### Computed change in volume per atom, distance to the site's neighbours and maximum gap near the Fermi level for bismuth-doped crystals

The table below lists the calculated change in volume per atom, distance to the site's neighbours and maximum gap near the Fermi level of 10 bismuth-doped crystals. All values were obtained with r2SCAN in VASP 6.6.1.

| crystal | crystal structure | defect | change in volume (%) | mean distance to neighbours (Å) | max. gap near the Fermi level (eV) |
|---|---|---|---|---|---|
| CdPbTeS | R3m | Bi-doped, cell of 28 atoms | 0.30 | 3.054 | 0.556 |
| Si | diamond | Bi-doped, cell of 54 atoms | 1.26 | 2.616 | 0.665 |
| ZnHgSeS | P3m1 | Bi-doped, cell of 36 atoms | 3.78 | 2.795 | 0.607 |
| WO3 | P4/ncc | Bi-doped, cell of 32 atoms | -1.04 | 2.055 | 1.210 |
| GaN | wurtzite | Bi-doped, cell of 36 atoms | 3.68 | 2.286 | 1.118 |
| GeSnO4 | P-42_1m | Bi-doped, cell of 24 atoms | 3.41 | 2.167 | 0.718 |
| Sn2PbTeSe2 | P2_1 | Bi-doped, cell of 24 atoms | 1.07 | 3.219 | 0.412 |
| SrO | rock salt | Bi-doped, cell of 32 atoms | -0.84 | 2.486 | 3.376 |
| Cd2HgSeS2 | P3m1 | Bi-doped, cell of 24 atoms | 3.56 | 2.756 | 0.635 |
| HgCdTe2 | P-4m2 | Bi-doped, cell of 32 atoms | 2.72 | 3.048 | 0.577 |

Of all the entries, Bi-doped SrO reaches the largest maximum gap near the Fermi level, 3.376 eV, whereas Bi-doped Sn2PbTeSe2 shows the smallest, 0.412 eV. There is a broad tendency for the maximum gap near the Fermi level to be smaller in crystals whose distance to the site's neighbours is larger. The trend does not hold for Bi-doped SrO and Bi-doped GeSnO4. Although the distance to the site's neighbours of Bi-doped SrO, 2.486 Å, is larger than that of Bi-doped GeSnO4, 2.167 Å, its maximum gap near the Fermi level is larger, at 3.376 eV against 0.718 eV. The 3 crystals that contain oxygen have a mean maximum gap near the Fermi level of 1.768 eV, while the others average 0.653 eV.